We calculated the maximum gap near the Fermi level and change in volume per atom of 12 point defects in crystals that contain lutetium with PBEsol in VASP. The results are collected in the table below.

\begin{tabular}{lrrrr}
\hline
crystal & crystal structure & defect & max. gap near the Fermi level (eV) & change in volume (\%) \\
\hline
LuYF6 & P2/m & Zr-doped, cell of 32 atoms & 6.388 & -1.1 \\
LuSF & R-3m & 12.5\% Zr & 1.646 & -1.8 \\
LuScB2S6 & R-3 & Pb-doped, cell of 40 atoms & 1.438 & 1.3 \\
LuNbSi2O8 & I-4m2 & Ga-doped, cell of 36 atoms & 2.766 & 1.9 \\
Lu2MgS4 & spinel & Sb-doped, cell of 28 atoms & 1.002 & 2.0 \\
Lu2CdS4 & spinel & Ti-doped, cell of 28 atoms & 0.756 & -2.2 \\
LuGaO3 & P3m1 & 14.3\% Zr, −3.6\% biaxial strain in the (0001) plane & 1.914 & 3.8 \\
LuAgO2 & R-3m & Pb-doped, cell of 28 atoms & 1.672 & 1.3 \\
Lu2O3 & P-3m1 & Hf-doped, −1.5\% biaxial strain in the (0001) plane, cell of 30 atoms & 3.809 & -0.4 \\
LuVO4 & I4\_1/a & 12.5\% Se & 1.120 & 14.6 \\
LuScTa2O8 & P2 & Ir-doped, cell of 24 atoms & 1.963 & -0.5 \\
Lu6WO12 & R-3 & 8.33\% S & 2.463 & 7.3 \\
\hline
\end{tabular}

Among these crystals, the change in volume per atom ranges from -2.2 % for Ti-doped Lu2CdS4 to 14.6 % for LuVO4 with 12.5% Se. In this table, the maximum gap near the Fermi level and the change in volume per atom show no clear relation. If we take the 7 crystals that contain oxygen, their average change in volume per atom is 4.0 %. The remaining crystals average -0.4 %.